### A table of calculated Poisson's ratio and mean nearest-neighbour distance for crystals that contain carbon

We calculated the Poisson's ratio and mean nearest-neighbour distance of 9 crystals that contain carbon with PBEsol, using GPAW, and collected the results in the table below.

| crystal | structure | Poisson's ratio | mean nearest-neighbour distance (Å) |
|---|---|---|---|
| HfWC | P3m1 | 0.2998 | 2.1734 |
| Y6AlGaC2 | Fm-3m | 0.1849 | 2.6095 |
| Ti3TaC4 | Pm-3m | 0.2094 | 2.1701 |
| Si3PbC4 | Pmm2 | 0.2008 | 1.9292 |
| SiC | rock salt | 0.1780 | 2.0222 |
| TiTaC | R3m | 0.3934 | 2.1190 |
| ZrWC2 | P-6m2 | 0.2936 | 2.2305 |
| TiSi2C3 | I-4m2 | 0.3214 | 1.9178 |
| NbC | rock salt | 0.2272 | 2.2215 |

No clear relation between the Poisson's ratio and the mean nearest-neighbour distance was found in this table. Among these crystals, the mean nearest-neighbour distance was largest for Y6AlGaC2, with 2.6095 Å, and smallest for TiSi2C3, with 1.9178 Å.